The table below lists the mean nearest-neighbour distance, Young's modulus and bulk modulus of 13 crystals of space group P3m1. All values were calculated with PET-OMat-S+D3(BJ) in UPET 0.3.1.

```
crystal      mean nearest-neighbour distance (Å)  Young's modulus (GPa)  bulk modulus (GPa)
In2SeS                                     2.600                  39.99               29.55
Al2GaSb2As                                 2.557                  79.43               57.50
AlBN2                                      1.640                 357.64              250.83
Al3SbAs2                                   2.488                  89.18               65.30
Al2GaP2N                                   2.152                 131.30              100.78
HfTiS4                                     2.478                  59.80               41.08
ZnCdHgTe3                                  2.735                  38.00               41.20
Ga4B2Sb3As3                                2.387                  71.41               63.87
Bi3Te2Se                                   3.032                  42.36               38.38
HfSnS4                                     2.558                  52.75               37.40
In8Te2Se3S3                                2.667                  38.27               28.68
MgGeN2                                     1.880                 185.07              133.38
Al2Ga4As3P3                                2.396                 107.49               74.44
```

The Young's modulus and the bulk modulus tend to go together in this table: a higher Young's modulus usually comes with a higher bulk modulus. The trend does not hold for HfSnS4 and ZnCdHgTe3. The Young's modulus is 52.75 GPa for HfSnS4 and 38.00 GPa for ZnCdHgTe3, while the bulk modulus is 37.40 GPa and 41.20 GPa respectively, so the bulk modulus of HfSnS4 is lower. Averaged over the 3 crystals that contain nitrogen, the Young's modulus is 224.67 GPa. For the remaining crystals the mean is 61.87 GPa.